**Computed volume per atom and minimum optical phonon frequency for crystals that contain mercury**

We calculated the volume per atom and minimum optical phonon frequency of 16 crystals that contain mercury with PET-OMat-S+D3(BJ), using UPET, and the results are given below. The mean atomic mass was derived from the formula rather than computed.

| crystal | structure | mean atomic mass (u) | volume per atom (Å³) | min. optical phonon at Γ (cm⁻¹) |
|---|---|---|---|---|
| Hg4Te3Se | P-43m | 158.0 | 33.76 | 10 |
| CdHgAsBr | R3m | 117.0 | 31.47 | 11 |
| CdHgBr2Cl2 | P2_1/m | 90.6 | 27.95 | 14 |
| Cd2HgTe2S | Imm2 | 118.8 | 31.51 | 17 |
| ZnCdHgSe3 | P3m1 | 102.5 | 26.89 | 18 |
| ZnHgI4 | P-4m2 | 128.9 | 37.80 | 19 |
| TlAgHg2Te4 | I-42m | 153.0 | 34.97 | 20 |
| Hg5Te3Se2 | C2 | 154.4 | 32.81 | 20 |
| HgCdTe2 | P3m1 | 142.1 | 34.95 | 21 |
| ZnHg2SeS2 | P3m1 | 101.6 | 24.75 | 23 |
| CdCu4HgSi2Se8 | Pm | 78.4 | 22.17 | 24 |
| Cd5HgSeS5 | Cm | 83.5 | 25.91 | 25 |
| Mg3HgSeS3 | P3m1 | 56.1 | 24.03 | 29 |
| Cd2HgCl6 | C2/m | 70.9 | 25.54 | 30 |
| HgSnSe2 | Cm | 119.3 | 26.70 | 36 |
| HgF | I4/mmm | 109.8 | 19.08 | 40 |

As a tendency, crystals with a higher minimum optical phonon frequency showed a smaller volume per atom. A counterexample was TlAgHg2Te4 compared with CdHgAsBr. Its minimum optical phonon frequency of 20 cm⁻¹ exceeded the 11 cm⁻¹ of CdHgAsBr, but its volume per atom of 34.97 Å³ was larger than the 31.47 Å³ of CdHgAsBr. The tendency also failed for HgCdTe2 and CdHgBr2Cl2. Here HgCdTe2 was the crystal with the higher minimum optical phonon frequency, 21 cm⁻¹ compared with 14 cm⁻¹, and still its volume per atom was larger than that of CdHgBr2Cl2: 34.95 Å³ against 27.95 Å³. The lowest minimum optical phonon frequency in the table belonged to Hg4Te3Se (10 cm⁻¹), the highest to HgF (40 cm⁻¹).